For 7 crystals that contain lanthanum, the density, elastic constant C44, bulk modulus and formation energy were calculated with SevenNet-0 in SevenNet 0.13.0, and the results are collected in the following table.

```
crystal             density (g/cm³)  C44 (GPa)  bulk modulus (GPa)  formation energy (eV/atom)
LaLuAl2O6 (P-3m1)              6.15     113.39                 161                      −3.214
LaGdAs2O8 (I-4m2)              5.39      39.70                 112                      −2.391
LaLuRh6B4 (P6/mmm)             9.96      71.85                 199                      −0.713
LaAl2BiO6 (P-3m1)              6.15     100.60                 156                      −2.541
La2MnCoSi2 (P-4m2)             6.06      20.06                  66                      −0.619
LaLu2AlO6 (R3)                 7.66      59.50                 152                      −3.360
La2CdS4 (spinel)               4.18      19.99                  48                      −1.663
```

At one end of the range lies LaLuRh6B4, with a bulk modulus of 199 GPa, and at the other end lies La2CdS4, with a bulk modulus of 48 GPa. Crystals with a higher bulk modulus tend to have a higher elastic constant C44 as well. Comparison of LaLuRh6B4 with LaLuAl2O6 shows a departure from this pattern. The bulk modulus of LaLuRh6B4 is higher (199 GPa compared with 161 GPa), whereas its elastic constant C44 is lower (71.85 GPa compared with 113.39 GPa). When the 3 crystals that contain lutetium are taken separately, their bulk moduli average 171 GPa. The other crystals average 96 GPa.

Whether each of these crystals can actually be made is not established by such calculations. Some are known only as computed structures.